# Table of maximum gap near the Fermi level and maximum atomic spin moment for nitrogen vacancies

For 6 nitrogen vacancies, maximum gap near the Fermi level and maximum atomic spin moment were calculated with PBE in ABINIT and are tabulated below.

```
crystal,crystal structure,defect,max. gap near the Fermi level (eV),max. spin moment of an atom (μB)
Al5GaN6,Cm,"N vacancy (site 6 of 6), cell of 35 atoms",2.33,0.05
ZrSi5N8,I-4,"N vacancy (next to 3 Si), cell of 27 atoms",1.13,0.19
AlBN2,P-4m2,"N vacancy, cell of 31 atoms",1.84,0.17
AlGa2N3,P3m1,"N vacancy (site 5 of 6), cell of 35 atoms",2.33,0.08
Si3N4,P31c,"N vacancy (site 4 of 4), cell of 27 atoms",2.71,0.12
Si5GeN8,I-4,"N vacancy (next to 1 Ge and 2 Si), cell of 27 atoms",1.19,0.18
```

A larger maximum atomic spin moment mostly goes with a smaller maximum gap near the Fermi level. An exception: the N vacancy in Si3N4 has the larger maximum atomic spin moment (0.12 μB against 0.05 μB for the N vacancy in Al5GaN6) but a larger maximum gap near the Fermi level (2.71 eV against 2.33 eV). The largest maximum gap near the Fermi level belongs to the N vacancy in Si3N4 (2.71 eV), the smallest to the N vacancy in ZrSi5N8 (1.13 eV).